The table below lists the Fermi velocity and density of states near the Fermi level of 16 crystals of three elements. All values were calculated with LDA in Elk. The calculations used structures that had previously been relaxed with PBEsol.

<table>
<tr><th>crystal</th><th>structure</th><th>mean Fermi velocity (×10⁵ m/s)</th><th>DOS within 0.2 eV of the Fermi level (states/eV per atom)</th></tr>
<tr><td>ZrMoN2</td><td>P-6m2</td><td>2.59</td><td>0.5</td></tr>
<tr><td>TiTaC</td><td>P3m1</td><td>2.70</td><td>1.0</td></tr>
<tr><td>Li2ScTa</td><td>Pmm2</td><td>3.13</td><td>0.8</td></tr>
<tr><td>Li2TiAl</td><td>Heusler</td><td>3.31</td><td>0.6</td></tr>
<tr><td>BeSnS2</td><td>P-4m2</td><td>3.63</td><td>0.3</td></tr>
<tr><td>VMoN2</td><td>R-3m</td><td>4.16</td><td>0.8</td></tr>
<tr><td>NbMoN2</td><td>Pmm2</td><td>4.56</td><td>0.4</td></tr>
<tr><td>TaInS2</td><td>P-6m2</td><td>5.07</td><td>0.3</td></tr>
<tr><td>LiYAg2</td><td>P4/mmm</td><td>5.55</td><td>0.7</td></tr>
<tr><td>Na2InSn</td><td>F-43m</td><td>6.71</td><td>0.6</td></tr>
<tr><td>Au2PdSn</td><td>Heusler</td><td>7.03</td><td>0.5</td></tr>
<tr><td>MgAlRh2</td><td>Heusler</td><td>8.30</td><td>0.3</td></tr>
<tr><td>Ga2TeS</td><td>P4/mmm</td><td>9.34</td><td>0.3</td></tr>
<tr><td>Li2AuSn</td><td>F-43m</td><td>10.56</td><td>0.3</td></tr>
<tr><td>Li2InAu</td><td>F-43m</td><td>10.56</td><td>0.3</td></tr>
<tr><td>MgZnAg2</td><td>Heusler</td><td>13.53</td><td>0.3</td></tr>
</table>

Of the crystals in the table, MgZnAg2 had the highest Fermi velocity, at 13.53 ×10⁵ m/s, and ZrMoN2 the lowest, at 2.59 ×10⁵ m/s. On the whole, the density of states near the Fermi level decreased as the Fermi velocity increased, so that crystals with a higher Fermi velocity mostly had a lower density of states near the Fermi level. This did not hold for Au2PdSn and BeSnS2. The Fermi velocity of Au2PdSn, 7.03 ×10⁵ m/s, exceeded that of BeSnS2, 3.63 ×10⁵ m/s, but the density of states near the Fermi level of Au2PdSn was higher, at 0.5 states/eV per atom against 0.3 states/eV per atom. A mean Fermi velocity of 9.38 ×10⁵ m/s was found for the 3 crystals that contain gold, and one of 5.58 ×10⁵ m/s for the rest.